Using VASP at the PBEsol level, we calculated the mean nearest-neighbour distance, maximum atomic spin moment and density of 16 crystals of space group Amm2. The results are tabulated below. The mean atomic mass column is taken from the formula rather than from the calculations.

| crystal | mean atomic mass (u) | mean nearest-neighbour distance (Å) | max. spin moment of an atom (μB) | density (g/cm³) |
|---|---|---|---|---|
| MnFeNi5Pt | 74.9 | 2.468 | 3.288 | 10.9 |
| MnFe2Co2Ni7 | 57.9 | 2.436 | 3.009 | 9.0 |
| MgCo3O4 | 33.1 | 1.913 | 2.496 | 4.7 |
| Zr4MnAl7 | 50.7 | 2.700 | 2.437 | 4.9 |
| Sr2Fe4P3Br3 | 60.9 | 2.435 | 2.289 | 4.8 |
| Mn3Ni3Sn2 | 72.3 | 2.506 | 2.259 | 9.2 |
| FeNi2W7 | 146.0 | 2.584 | 1.932 | 17.0 |
| FeNi2MoP2 | 55.2 | 2.242 | 1.805 | 8.0 |
| Co3Ni2Rh | 66.2 | 2.474 | 1.787 | 10.0 |
| FeCoNi6B4 | 42.5 | 2.101 | 1.660 | 8.3 |
| Zr2HfVS8 | 55.7 | 2.402 | 1.189 | 4.1 |
| VNi2Pd3Ge3 | 78.4 | 2.438 | 1.074 | 9.4 |
| FeCuBC | 35.6 | 1.836 | 1.000 | 7.3 |
| Co3Pd2RuSi3 | 63.9 | 2.308 | 0.789 | 8.8 |
| TaMnFe | 97.2 | 2.451 | 0.625 | 12.9 |
| Ta2NbCo3SiGe2 | 89.4 | 2.436 | 0.338 | 11.0 |

On the whole, the mean atomic mass tends to rise with the density. For FeCoNi6B4 and Sr2Fe4P3Br3 the pattern is reversed: FeCoNi6B4 has the higher density (8.3 g/cm³ vs 4.8 g/cm³) but the lower mean atomic mass (42.5 u vs 60.9 u). Density is the mean atomic mass divided by the volume per atom, so Sr2Fe4P3Br3 can be less dense than FeCoNi6B4 despite its heavier atoms. Each atom of Sr2Fe4P3Br3 occupies 20.91 Å³, compared with 8.49 Å³ for FeCoNi6B4. FeCuBC and Zr2HfVS8 provide a further counter-example. The density is higher for FeCuBC than for Zr2HfVS8, at 7.3 g/cm³ and 4.1 g/cm³ respectively, whereas the mean atomic mass of FeCuBC (35.6 u) is lower than that of Zr2HfVS8 (55.7 u). Zr2HfVS8 has the heavier atoms, yet FeCuBC is the denser crystal. This comes from the larger volume per atom of Zr2HfVS8, 22.53 Å³ against 8.06 Å³. The highest density in the table belongs to FeNi2W7, at 17.0 g/cm³, and the lowest to Zr2HfVS8, at 4.1 g/cm³. Whether each of these crystals can be made is not something this type of calculation can establish, and some exist only on paper.